Calculated longitudinal speed of sound and maximum zone-centre phonon frequency without LO shift for crystals of space group P6_222

I ran r2SCAN calculations in the unnamed code for 6 crystals of space group P6_222. The table gives their longitudinal speed of sound and maximum zone-centre phonon frequency without LO shift.

| crystal | longitudinal speed of sound (km/s) | max. phonon at Γ, no LO shift (cm⁻¹) |
|---|---|---|
| WSi2 | 6.789 | 421.84 |
| MoSi2 | 8.349 | 418.33 |
| TaSi2 | 6.673 | 409.58 |
| NbSi2 | 8.261 | 395.81 |
| MoSn2 | 5.067 | 213.97 |
| MoPb2 | 3.510 | 154.49 |

WSi2 has the highest maximum zone-centre phonon frequency without LO shift in the table, at 421.84 cm⁻¹. MoPb2 has the lowest, at 154.49 cm⁻¹. Crystals with a higher maximum zone-centre phonon frequency without LO shift mostly have a higher longitudinal speed of sound as well. It is a tendency, not a strict rule. WSi2 is one case that doesn't fit. Its maximum zone-centre phonon frequency without LO shift of 421.84 cm⁻¹ is higher than the 418.33 cm⁻¹ of MoSi2. Its longitudinal speed of sound of 6.789 km/s is lower than the 8.349 km/s of MoSi2. Averaged over the 3 crystals that contain molybdenum, the maximum zone-centre phonon frequency without LO shift is 262.26 cm⁻¹. For the rest it is 409.08 cm⁻¹.